Results for crystals that contain silicon: density, band gap and effective electron mass

The following table gives calculated values of the density, band gap and effective electron mass for 10 crystals that contain silicon. All calculations were carried out with HSE06+D3 in VASP.

```
crystal	density (g/cm³)	band gap (eV)	electron mass (mₑ)
SiH9C3Cl (P2_1/m)	1.15	7.24	0.546
SiH3F (P2_1/c)	1.22	7.61	0.978
SiS2 (P2_1/c)	2.14	4.32	0.642
SiH22C16Br6N2F2 (P-1)	2.20	3.64	2.023
SiF4 (C2/c)	2.29	10.26	0.641
SiS2 (CdI2 type)	2.79	2.26	0.380
SiSe2 (CdI2 type)	4.77	1.13	0.316
YSiTe3 (P-31m)	4.93	1.52	0.422
InSiTe3 (P-31m)	5.55	1.04	0.288
SiBiTe3 (R-3)	6.11	1.34	0.149
```

- Of all the crystals listed, SiBiTe3 had the highest density and SiH9C3Cl the lowest.
- Where the density was higher, the band gap was mostly smaller.
- This did not hold for SiF4 and SiH9C3Cl. The density of SiF4 was higher (2.29 g/cm³ against 1.15 g/cm³), while its band gap was larger (10.26 eV against 7.24 eV).